For each of 14 point defects in crystals that contain indium, the density of states near the Fermi level and defect formation energy were calculated with r2SCAN in VASP and entered in the table below.

```
crystal	crystal structure	defect	DOS within 0.4 eV of the Fermi level (states/eV per atom)	defect formation energy (eV)
Ga4In2Sb3P3	Pmm2	O interstitial, cell of 25 atoms	0.028	-1.875
In3AsPN	P3m1	P vacancy, cell of 23 atoms	0.180	2.160
Li2In2Ag	R3m	Li-on-Ag antisite, cell of 35 atoms	0.200	-0.506
AlGa2In3Te4S4	Pm	Ga-on-S antisite (site 2 of 4), cell of 28 atoms	0.218	1.881
In2Ag3Au3	Pmm2	Ag-on-Au antisite (next to 6 Ag and 6 Au), cell of 32 atoms	0.276	-0.031
Sc4InN3	P6_3/mmc	Sc interstitial, cell of 49 atoms	0.278	3.018
RbIn2Au4	I4/mcm	In vacancy, cell of 27 atoms	0.301	1.503
Ga4In2Sb5As	Pm	Ga vacancy (site 2 of 4), cell of 23 atoms	0.301	2.562
In3Cu8Ag	R3m	Cu vacancy (site 2 of 4), cell of 35 atoms	0.366	0.882
Li3In	I4/mmm	Li vacancy (site 1 of 2), cell of 31 atoms	0.369	1.104
YIn5Co	P4/mmm	Co vacancy, cell of 27 atoms	0.417	0.401
Sc3InO	Pm-3m	O vacancy, cell of 34 atoms	0.754	6.877
AlInIr6	P4/mmm	Al-on-Ir antisite (next to 4 Al and 8 Ir), cell of 32 atoms	0.907	-1.492
Nb15In	Pm-3m	N interstitial, cell of 33 atoms	0.983	-2.406
```

Of the crystals in the table, the N interstitial in Nb15In has the highest density of states near the Fermi level, at 0.983 states/eV per atom, and the O interstitial in Ga4In2Sb3P3 the lowest, at 0.028 states/eV per atom. Between density of states near the Fermi level and defect formation energy the table reveals no consistent trend. For the 3 crystals that contain gallium, the mean density of states near the Fermi level comes to 0.182 states/eV per atom. The remaining crystals average 0.457 states/eV per atom.